### Crystals of space group Pmm2, volume per atom, minimum optical phonon frequency and Young's modulus from calculation

Listed are 9 crystals of space group Pmm2 with their volume per atom, minimum optical phonon frequency and Young's modulus, as calculated with PET-OMat-S in UPET.

| crystal | volume per atom (Å³) | min. optical phonon at Γ (cm⁻¹) | Young's modulus (GPa) |
|---|---|---|---|
| Ga4In4Sb5As3 | 30.661 | 28.4 | 60.9 |
| GeSnPbC | 24.472 | 56.3 | 49.6 |
| LuZrHf2 | 23.862 | 74.3 | 133.6 |
| Ta3NbP4 | 16.010 | 113.3 | 307.0 |
| AgIrW2 | 15.699 | 73.7 | 272.2 |
| HfTiCuP3 | 15.584 | 63.5 | 75.5 |
| TiNbAl2Cu4 | 14.189 | 104.4 | 140.5 |
| MnCo2Pt | 12.772 | 111.5 | 170.1 |
| Fe2CoPt | 12.676 | 70.7 | 177.1 |

Ta3NbP4 has the highest Young's modulus in the table, at 307.0 GPa, and GeSnPbC the lowest, at 49.6 GPa. In most cases the Young's modulus is higher where the minimum optical phonon frequency is higher. LuZrHf2 departs from this: its minimum optical phonon frequency is higher than that of Fe2CoPt (74.3 cm⁻¹ against 70.7 cm⁻¹), yet its Young's modulus is lower (133.6 GPa against 177.1 GPa). The minimum optical phonon frequency of LuZrHf2 (74.3 cm⁻¹) is close to that of AgIrW2 (73.7 cm⁻¹), while the Young's modulus is 133.6 GPa and 272.2 GPa respectively.